This entry covers 12 crystals that contain vanadium. Their maximum lasting d-shell moment and maximum instantaneous d-shell moment were calculated with PBEsol+DMFT, using w2dynamics 1.1.5 on the bands of Quantum ESPRESSO 7.5. The geometries used here come from an earlier relaxation with PBEsol. DMFT describes the paramagnet at 600 K. The column of mean atomic mass comes from the formula, not from the calculations.

```
crystal  structure  max. lasting moment of a d shell (μB)  mean atomic mass (u)  max. instantaneous moment of a d shell (μB)
CsVCl3    P6_3/mmc                                    2.9                  58.0                                          3.0
VZn3          Fmmm                                    2.7                  61.8                                          3.2
VAu4          C2/m                                    2.6                 167.8                                          3.0
VSnO2         R-3m                                    1.9                  50.4                                          2.2
VSnO4       Pmn2_1                                    1.0                  38.9                                          1.5
VO2         rutile                                    0.6                  27.6                                          1.6
VCu2          Immm                                    0.6                  59.3                                          2.0
VGaCo2     Heusler                                    0.6                  59.6                                          1.8
V8Cr        I4/mmm                                    0.3                  51.1                                          2.0
NbV3C4       Pm-3m                                    0.2                  36.7                                          1.7
VCu3S4       P-43m                                    0.0                  46.2                                          1.7
V2CdO6        C2/m                                    0.0                  34.5                                          1.5
```

Split the table into the 4 crystals that contain oxygen and the rest. The mean maximum instantaneous d-shell moment is 1.7 μB for the first group and 2.3 μB for the second. The mean atomic mass and the maximum instantaneous d-shell moment tend to rise together. Some crystals do not follow this. Compare VGaCo2 with VSnO2. The mean atomic mass of VGaCo2 is higher, at 59.6 u versus 50.4 u. Its maximum instantaneous d-shell moment, at 1.8 μB versus 2.2 μB, is smaller all the same.